Exercise: comparing distance to the site's neighbours, change in volume per atom and density of states near the Fermi level across titanium-doped crystals

For this exercise, 12 titanium-doped crystals were calculated with PBEsol in Quantum ESPRESSO, and the table gives their distance to the site's neighbours, change in volume per atom and density of states near the Fermi level.

| crystal | crystal structure | defect | mean distance to neighbours (Å) | change in volume (%) | DOS within 0.4 eV of the Fermi level (states/eV per atom) |
|---|---|---|---|---|---|
| ScAl2 | cubic Laves | Ti-doped, cell of 24 atoms | 3.1116 | -1.5 | 0.5 |
| Nb3Al | Pm-3n | Ti-doped, cell of 32 atoms | 2.9839 | -0.1 | 1.3 |
| MgZn2 | cubic Laves | Ti-doped, cell of 24 atoms | 2.9668 | -1.5 | 0.3 |
| TaNbAl6 | P4/mmm | Ti-doped, cell of 32 atoms | 2.8011 | 0.0 | 0.2 |
| WMo2 | CdI2 type | Ti-doped, cell of 27 atoms | 2.7262 | -0.1 | 0.6 |
| Mo | bcc | Ti-doped, cell of 32 atoms | 2.7196 | -0.1 | 0.6 |
| MnAl6 | Cmcm | Ti-doped, cell of 28 atoms | 2.6409 | 3.6 | 0.4 |
| NbB2 | P6/mmm | Ti-doped, +1.2% biaxial strain in the (0001) plane, cell of 24 atoms | 2.4077 | -0.6 | 0.3 |
| MnB2 | P6/mmm | Ti-doped, cell of 24 atoms | 2.2842 | 1.6 | 0.3 |
| ZrHfC2 | P4/mmm | Ti-doped, cell of 32 atoms | 2.2594 | -1.3 | 0.2 |
| ZrHfN2 | P-6m2 | Ti-doped, cell of 36 atoms | 2.2207 | -0.9 | 0.3 |
| WMoN2 | P3m1 | Ti-doped, cell of 32 atoms | 2.1448 | -0.5 | 0.4 |

Knowing the density of states near the Fermi level of a crystal here tells us little about its change in volume per atom.